For 9 crystals that contain nitrogen we tabulate the minimum direct gaps. These are computed results, obtained with r2SCAN+rVV10 using VASP 6.6.1. Note for reference: the atomic positions and cells were relaxed with rev-vdW-DF2 before these calculations were run. The mean atomic mass is simply read off from the formula of each crystal, not obtained from the calculations.

```
crystal  structure  mean atomic mass (u)  minimum direct gap (eV)
BN           P-6m2                    12                      5.1
BN       rock salt                    12                      6.5
BN             R3m                    12                      5.3
AlB3N4        C2/m                    14                      3.2
Al2B3N5       Fmm2                    16                      3.8
ScB2N3    P6_3/mcm                    18                      1.5
Sc2B3N5       Fmm2                    19                      1.8
ScBN2         P3m1                    21                      2.7
Ge2BrN      Pmn2_1                    60                      1.2
```

As a general trend, a crystal with a larger minimum direct gap tends to have a lower mean atomic mass. The trend does not hold for ScBN2 and ScB2N3. Although the minimum direct gap of ScBN2 is larger (2.7 eV against 1.5 eV), its mean atomic mass of 21 u is higher than the 18 u of ScB2N3. The minimum direct gap ranges from 1.2 eV for Ge2BrN up to 6.5 eV for BN (rock salt).